### Table: volume per atom, product of resistivity and mean free path, Drude plasma energy and density of crystals of space group Immm

The following table covers 11 crystals of space group Immm. It shows their calculated volume per atom, product of resistivity and mean free path, Drude plasma energy and density, obtained with PBEsol in VASP.

```
crystal,volume per atom (Å³),resistivity × mean free path (×10⁻¹⁶ Ω m²),Drude plasma energy (eV),density (g/cm³)
HfTi2N3,10.07,7.091,7.1,8.692
ScZr2N3,11.58,9.356,7.0,6.437
TiTa2C3,10.64,8.696,6.7,11.596
Ti3CN2,9.49,7.944,6.4,5.353
NbVB4,8.46,7.068,6.2,6.122
TiNb2C3,10.66,9.132,6.1,7.004
Zr2TaC3,12.06,12.339,5.4,9.164
YScB4,10.89,10.797,5.2,4.503
Hf2InN3,11.87,13.393,5.1,11.981
TiV2C3,9.09,9.141,5.0,5.657
Y3AsP2,22.57,53.940,2.5,4.949
```

Sorting the rows by product of resistivity and mean free path reveals a pattern. Crystals whose product of resistivity and mean free path is larger tend to have a Drude plasma energy that is lower, though not in every case. The tendency does not hold everywhere. Take ScZr2N3 and NbVB4. The product of resistivity and mean free path of ScZr2N3 is 9.356 ×10⁻¹⁶ Ω m² and that of NbVB4 is 7.068 ×10⁻¹⁶ Ω m², so ScZr2N3 has the larger product of resistivity and mean free path. Even so, the Drude plasma energy of ScZr2N3 is higher than that of NbVB4, 7.0 eV compared with 6.2 eV. For the Drude plasma energy, the two ends of the range are HfTi2N3 and Y3AsP2. HfTi2N3 sits at the top with 7.1 eV, and Y3AsP2 sits at the bottom with 2.5 eV. The Drude plasma energy rises steadily along TiV2C3 5.0 eV, TiNb2C3 6.1 eV, TiTa2C3 6.7 eV. Each step replaces one element by the next one down its group.